Here are 7 films with (001) faces, each with its ionisation energy, mean nearest-neighbour distance and minimum direct gap. The numbers come from calculations with r2SCAN, run in VASP 6.6.1.

| crystal | crystal structure | film | ionisation energy (eV) | mean nearest-neighbour distance (Å) | minimum direct gap (eV) |
|---|---|---|---|---|---|
| MgTe(001) | rock salt | 9.0 Å | 5.26 | 2.8992 | 1.78 |
| SiN2(001) | Pa-3 | 6.7 Å | 6.06 | 1.5980 | 3.77 |
| TiO2(001) | C2/m | 12.5 Å | 7.22 | 1.8568 | 3.25 |
| MgTi2O5(001) | Cmcm | 15.0 Å | 6.34 | 1.8605 | 3.06 |
| NbInO4(001) | P2/c | 10.3 Å | 7.04 | 1.9346 | 3.15 |
| HfO2(001) | Pnma | 9.8 Å | 7.89 | 2.0415 | 4.43 |
| MgF2(001) | rutile | 4.5 Å | 7.93 | 1.8859 | 6.61 |

The minimum direct gap and the ionisation energy mostly move together. A larger minimum direct gap usually comes with a higher ionisation energy. Compare SiN2(001) with NbInO4(001). The minimum direct gap is 3.77 eV for SiN2(001) and 3.15 eV for NbInO4(001). The ionisation energy is 6.06 eV for SiN2(001) and 7.04 eV for NbInO4(001). So SiN2(001) has the larger minimum direct gap but the lower ionisation energy. The ionisation energy is highest for MgF2(001) (7.93 eV) and lowest for MgTe(001) (5.26 eV).